Table of Fermi velocities for crystals of two elements

We use Elk 10.4.9 to calculate, with PBE, the Fermi velocities of 13 crystals of two elements. The table collects the results. All structures here are relaxed beforehand with PBEsol. The column of mean atomic mass needs no calculation. We read it off the formula.

| crystal | mean Fermi velocity (×10⁵ m/s) | mean atomic mass (u) |
|---|---|---|
| TiAl (WC type) | 3.007 | 37.4 |
| Al2Cu (I4/mmm) | 11.394 | 39.2 |
| MnS (NiAs type) | 2.604 | 43.5 |
| BaC2 (P6/mmm) | 8.079 | 53.8 |
| NiCu (P4/mmm) | 2.946 | 61.1 |
| Ni3Ge (Cu3Au type) | 1.647 | 62.2 |
| MgPd (CsCl type) | 7.890 | 65.4 |
| TiPd3 (Cu3Au type) | 2.516 | 91.8 |
| NbMo2 (Fmmm) | 8.041 | 94.9 |
| AlIr (CsCl type) | 4.606 | 109.6 |
| LuBr2 (fluorite) | 3.542 | 111.6 |
| TaMo3 (P4/mmm) | 6.787 | 117.2 |
| WMo2 (Fmmm) | 7.314 | 125.2 |

Of all entries, Al2Cu shows the highest Fermi velocity (11.394 ×10⁵ m/s), while Ni3Ge shows the lowest Fermi velocity (1.647 ×10⁵ m/s). In this table, the Fermi velocity and the mean atomic mass show no clear relation.